## Crystals of space group Cm that contain antimony: volume per atom, shear modulus and Poisson's ratio

Below you'll find 8 crystals of space group Cm that contain antimony with their volume per atom, shear modulus and Poisson's ratio. These are calculated values. The method was PET-OMat-S, run in UPET.

| crystal | volume per atom (Å³) | shear modulus (GPa) | Poisson's ratio |
|---|---|---|---|
| GaIn5Sb5As | 34.2 | 19 | 0.284 |
| AlGaIn2Sb4 | 33.2 | 22 | 0.269 |
| Sr2Mg3CdBi2Sb2 | 31.9 | 20 | 0.260 |
| In6SbAs5 | 30.8 | 23 | 0.280 |
| Al5Sb2As2P | 25.4 | 36 | 0.256 |
| Ga6SbAs5 | 24.8 | 35 | 0.234 |
| Al6SbAs5 | 24.6 | 38 | 0.256 |
| Zn3Ga3SbAs2S3 | 23.2 | 34 | 0.255 |

The highest shear modulus belongs to Al6SbAs5, with 38 GPa. The lowest belongs to GaIn5Sb5As, with 19 GPa. Crystals with a higher shear modulus mostly have a smaller volume per atom. It is a tendency, not a strict rule. Al5Sb2As2P and Zn3Ga3SbAs2S3 go against this. Al5Sb2As2P has the higher shear modulus, 36 GPa against 34 GPa. Yet its volume per atom is larger, 25.4 Å³ against 23.2 Å³. The 3 crystals that contain indium have a mean shear modulus of 21 GPa. The others average 33 GPa. Only one element changes along Al6SbAs5 38 GPa, Ga6SbAs5 35 GPa, In6SbAs5 23 GPa, going down a group. The shear modulus falls at each step.